This data set lists the surface energy, density of states near the Fermi level, net spin moment per atom and work function of 14 films with (110) faces, all calculated with PBEsol in Quantum ESPRESSO.

| crystal | crystal structure | film | surface energy (J/m²) | DOS within 0.2 eV of the Fermi level (states/eV per atom) | net moment per atom (μB) | work function (eV) |
|---|---|---|---|---|---|---|
| BeCo(110) | CsCl type | 10.9 Å | 3.1 | 1.0 | 0.26 | 5.067 |
| FeCo4(110) | I4/mmm | 5.2 Å | 2.9 | 1.3 | 1.96 | 4.786 |
| Fe(110) | bcc | 9.8 Å | 2.9 | 1.1 | 2.31 | 5.026 |
| Co2Rh2Ru(110) | I4/mmm | 3.7 Å | 2.9 | 1.5 | 0.91 | 5.010 |
| MnCoNi2B2(110) | Fmm2 | 5.4 Å | 2.8 | 0.7 | 0.64 | 4.586 |
| FePt(110) | P4/mmm | 5.7 Å | 2.6 | 1.0 | 1.76 | 5.105 |
| AlFe(110) | CsCl type | 6.0 Å | 2.3 | 1.2 | 0.80 | 4.835 |
| AlFe2Co(110) | P4/mmm | 3.9 Å | 2.3 | 0.9 | 1.66 | 4.678 |
| Al2FeIr(110) | Heusler | 4.1 Å | 2.3 | 1.0 | 0.59 | 4.714 |
| Mn2IrGe(110) | F-43m | 6.2 Å | 2.1 | 1.0 | 1.65 | 4.667 |
| MnNi(110) | CsCl type | 8.1 Å | 2.0 | 0.6 | 2.16 | 4.706 |
| AlCo2Pt(110) | Pmmm | 8.5 Å | 1.8 | 1.3 | 0.76 | 4.969 |
| MnAu2(110) | I4/mmm | 9.4 Å | 1.2 | 0.5 | 1.38 | 4.832 |
| NbVO4(110) | I4_1md | 9.4 Å | 1.0 | 0.4 | 0.33 | 5.280 |

The work functions do not follow the net spin moments per atom in any clear way across this set.